The table lists the distance to the site's neighbours, change in volume per atom and substitution energy of 12 aluminium-doped crystals, calculated with PET-MAD-S 1.6+D3(BJ) in UPET 0.3.1.

```json
[
  {"crystal": "C", "crystal structure": "diamond", "defect": "Al-doped, cell of 54 atoms", "mean distance to neighbours (Å)": 1.76, "change in volume (%)": 3.49, "substitution energy (eV)": 7.33},
  {"crystal": "Si5GeN8", "crystal structure": "I-4", "defect": "Al-doped, cell of 28 atoms", "mean distance to neighbours (Å)": 1.85, "change in volume (%)": 1.36, "substitution energy (eV)": 0.80},
  {"crystal": "Sr2HfSnO6", "crystal structure": "I4/m", "defect": "Al-doped, cell of 40 atoms", "mean distance to neighbours (Å)": 1.95, "change in volume (%)": -2.17, "substitution energy (eV)": -1.84},
  {"crystal": "Y2ScInN4", "crystal structure": "R3m", "defect": "Al-doped, cell of 32 atoms", "mean distance to neighbours (Å)": 2.21, "change in volume (%)": -2.04, "substitution energy (eV)": -1.75},
  {"crystal": "GaAs", "crystal structure": "zinc blende", "defect": "Al-doped, cell of 32 atoms", "mean distance to neighbours (Å)": 2.44, "change in volume (%)": 0.02, "substitution energy (eV)": -0.30},
  {"crystal": "HfSn3SeS7", "crystal structure": "Pm", "defect": "Al-doped, cell of 24 atoms", "mean distance to neighbours (Å)": 2.47, "change in volume (%)": -2.39, "substitution energy (eV)": -0.73},
  {"crystal": "Sn4Se3S5", "crystal structure": "P3m1", "defect": "Al-doped, cell of 36 atoms", "mean distance to neighbours (Å)": 2.47, "change in volume (%)": -1.83, "substitution energy (eV)": -0.70},
  {"crystal": "In4TeSe2S", "crystal structure": "P3m1", "defect": "Al-doped, cell of 32 atoms", "mean distance to neighbours (Å)": 2.52, "change in volume (%)": -1.11, "substitution energy (eV)": -0.19},
  {"crystal": "GaIn3Te2Se2", "crystal structure": "P3m1", "defect": "Al-doped, cell of 32 atoms", "mean distance to neighbours (Å)": 2.53, "change in volume (%)": -1.00, "substitution energy (eV)": -0.12},
  {"crystal": "GaIn4Sb3As2", "crystal structure": "Cm", "defect": "Al-doped, cell of 30 atoms", "mean distance to neighbours (Å)": 2.60, "change in volume (%)": -1.20, "substitution energy (eV)": -0.16},
  {"crystal": "ZnHg2Te3", "crystal structure": "C2", "defect": "Al-doped, cell of 24 atoms", "mean distance to neighbours (Å)": 2.65, "change in volume (%)": -1.79, "substitution energy (eV)": -0.15},
  {"crystal": "CdHg3Te4", "crystal structure": "Pmm2", "defect": "Al-doped, cell of 32 atoms", "mean distance to neighbours (Å)": 2.65, "change in volume (%)": -0.73, "substitution energy (eV)": -0.82}
]
```

The change in volume per atom tended to be larger where the substitution energy was higher, with some exceptions. The trend was broken by Al-doped ZnHg2Te3 and Al-doped CdHg3Te4: although the substitution energy was higher for Al-doped ZnHg2Te3 (-0.15 eV) than for Al-doped CdHg3Te4 (-0.82 eV), the change in volume per atom of Al-doped ZnHg2Te3 was smaller, at -1.79 % against -0.73 %. The substitution energy was highest for Al-doped C (7.33 eV) and lowest for Al-doped Sr2HfSnO6 (-1.84 eV). The defects carried no charge, and the pure elements served as the reference for exchanged atoms in their energies.